**Table of formation energy, effective electron mass, minimum direct gap and effective hole mass for crystals of three elements**

The table lists 12 crystals of three elements. For each, it gives the formation energy, effective electron mass, minimum direct gap and effective hole mass. All values were calculated with PBEsol in the unnamed plane-wave code.

| crystal | structure | formation energy (eV/atom) | electron mass (mₑ) | minimum direct gap (eV) | hole mass (mₑ) |
|---|---|---|---|---|---|
| YIn3C3 | P6_3/mmc | 0.47 | 0.080 | 0.4 | 0.16 |
| ScIn3C3 | P6_3/mmc | 0.52 | 0.092 | 0.4 | 0.18 |
| GaIn5P6 | P3m1 | -0.22 | 0.074 | 0.4 | 0.15 |
| LiNbS3 | R3c | -0.97 | 0.392 | 0.7 | 0.63 |
| Zn3HgS4 | P3m1 | -0.65 | 0.124 | 0.8 | 0.39 |
| Ga4InP5 | R3m | -0.35 | 0.134 | 1.1 | 0.25 |
| ScGa3C3 | P6_3/mmc | 0.05 | 0.503 | 1.5 | 0.34 |
| HfTi3O8 | R-3m | -3.02 | 0.913 | 1.6 | 0.64 |
| MgZnSe2 | R3m | -0.93 | 0.130 | 1.6 | 0.34 |
| SrSnO3 | Pnma | -2.32 | 0.395 | 2.1 | 1.97 |
| B4AsP3 | R3m | -0.33 | 0.308 | 2.7 | 0.27 |
| Zr3HfO8 | R-3m | -3.48 | 0.817 | 3.7 | 0.71 |

A larger minimum direct gap mostly goes with a larger effective electron mass. The link is not strict. An exception is MgZnSe2 compared with LiNbS3. Its minimum direct gap is larger: 1.6 eV versus 0.7 eV. Its effective electron mass is smaller: 0.130 mₑ versus 0.392 mₑ.